**Calculated lattice parameter a and density of states near the Fermi level of crystals with the rock-salt structure**

This table gives lattice parameter a and density of states near the Fermi level for 9 crystals with the rock-salt structure. None of these values are measured. They come from r2SCAN+D3(BJ) calculations carried out in VASP. The mean atomic mass in the table is not a result of the calculations. It follows directly from the formula.

| crystal | a (Å) | DOS within 0.2 eV of the Fermi level (states/eV per atom) | mean atomic mass (u) |
|---|---|---|---|
| HBr | 4.84 | 0.399 | 40 |
| GdP | 5.71 | 0.063 | 94 |
| CuTe | 5.42 | 0.472 | 96 |
| HgBr | 6.12 | 0.557 | 140 |
| AsTe | 5.86 | 0.482 | 101 |
| CuS | 4.82 | 0.503 | 48 |
| HgF | 5.18 | 0.429 | 110 |
| InTe | 6.19 | 0.455 | 121 |
| SnAs | 5.71 | 0.297 | 97 |

InTe has the largest lattice parameter a in the table (6.19 Å), and CuS the smallest (4.82 Å). Crystals with a larger lattice parameter a mostly have a higher mean atomic mass as well, though this is a tendency and not a strict rule. The trend does not hold for GdP and HgF. The lattice parameter a is 5.71 Å for GdP and 5.18 Å for HgF, while the mean atomic mass is 94 u and 110 u respectively, so the mean atomic mass of GdP is lower.